**Crystals of four elements: density of states near the Fermi level and degree of spin polarisation near the Fermi level**

The table lists the density of states near the Fermi level and degree of spin polarisation near the Fermi level of 15 crystals of four elements, calculated with PBEsol in VASP. Before these calculations, the structures were relaxed with a different method, PBE.

| crystal | DOS within 0.2 eV of the Fermi level (states/eV per atom) | degree of spin polarisation (%) |
|---|---|---|
| BaCo2Bi2O (P4/mmm) | 1.082 | 27.8 |
| K2OsI5Br (I4mm) | 0.584 | 96.9 |
| Mn3Pt3SbP2 (P-6) | 0.497 | 3.1 |
| K2FeCuCl6 (P4/mmm) | 0.497 | 52.3 |
| Sc2V2SiGe (P4mm) | 0.974 | 3.1 |
| La2AlFeO6 (P4/mmm) | 0.272 | 56.3 |
| HfTa2CrN4 (P3m1) | 0.501 | 13.6 |
| TaV2MoO6 (R3) | 0.422 | 73.3 |
| LaCeAl2Si2 (Imm2) | 1.353 | 77.3 |
| NaLiMn2Te4 (Pm) | 0.463 | 54.8 |
| Mn3Ni3SbP2 (P-6) | 0.729 | 42.3 |
| Rb4CuPBr3 (P-6m2) | 0.228 | 9.1 |
| K2FeCuBr6 (P4/mmm) | 0.591 | 51.6 |
| Ga2Fe3Co3C (P4mm) | 0.716 | 61.6 |
| Mn2Pt3Ir3B2 (P4mm) | 0.495 | 30.5 |

With a density of states near the Fermi level of 0.584 states/eV per atom, K2OsI5Br is very close to K2FeCuBr6 (0.591 states/eV per atom), but its degree of spin polarisation near the Fermi level of 96.9 % differs clearly from the 51.6 % of K2FeCuBr6. In this table, the density of states near the Fermi level and the degree of spin polarisation near the Fermi level show no clear relation. For the 3 crystals that contain phosphorus, the mean degree of spin polarisation near the Fermi level comes to 18.2 %. The remaining crystals have a mean of 49.9 %.